Here are the elastic constant C13, elastic constant C11, formation energy and Debye temperature I calculated for 10 crystals of space group P4/mmm that contain selenium, using PET-OMAD-S as implemented in UPET 0.3.1.

```
crystal      C13 (GPa)  C11 (GPa)  formation energy (eV/atom)  elastic Debye temperature (K)
SrMgSe2          21.10       92.7                       -1.53                          298.8
MgCdTeSe         32.46       98.0                       -0.66                          254.5
Pb2SeS           10.22       81.3                       -0.53                          189.6
Sn2Pb2TeSe3      11.64      128.5                       -0.41                          188.1
GaInSe2          44.04       85.5                       -0.39                          209.7
Ge4Se3S          13.63      105.9                       -0.24                          287.4
ZnPtTeSe         50.20      138.5                       -0.19                          225.9
CdPtTeSe         46.16      137.8                       -0.16                          203.4
SbSe3            37.41      142.9                        0.09                          224.4
BiSe3            36.99      128.0                        0.15                          179.8
```

SbSe3 comes out with the highest elastic constant C11 in the table (142.9 GPa), and Pb2SeS with the lowest elastic constant C11 (81.3 GPa). The elastic constant C11 follows the formation energy fairly well, in the sense that crystals whose formation energy is higher mostly have a higher elastic constant C11 too. BiSe3 and ZnPtTeSe go against the trend. With a formation energy of 0.15 eV/atom, BiSe3 lies above ZnPtTeSe at -0.19 eV/atom, while its elastic constant C11 is lower, at 128.0 GPa against 138.5 GPa.